The table lists band gap and longitudinal speed of sound for 9 crystals of space group Cm. All values were calculated with PBEsol in the unnamed plane-wave code.

| crystal | band gap (eV) | longitudinal speed of sound (km/s) |
|---|---|---|
| Al3Ga3AsP5 | 1.40 | 6.50 |
| Ga3InO6 | 1.65 | 4.89 |
| Sc3AlGaInN6 | 1.26 | 8.26 |
| Si7Ge4Sn | 0.00 | 6.18 |
| NaYSeS | 1.90 | 4.58 |
| K2Li3TlI3Br3 | 3.30 | 2.63 |
| CdAg2SnTe3S | 0.00 | 3.33 |
| Ga3In3SbAs5 | 0.00 | 4.23 |
| ZnHg3Se4 | 0.00 | 3.12 |

- No clear link between longitudinal speed of sound and band gap appears here.
- 8.26 km/s for Sc3AlGaInN6 is the highest longitudinal speed of sound listed. The lowest is 2.63 km/s, for K2Li3TlI3Br3.
- Averaged over the 4 crystals that contain gallium, the longitudinal speed of sound comes to 5.97 km/s. Over the others it comes to 3.97 km/s.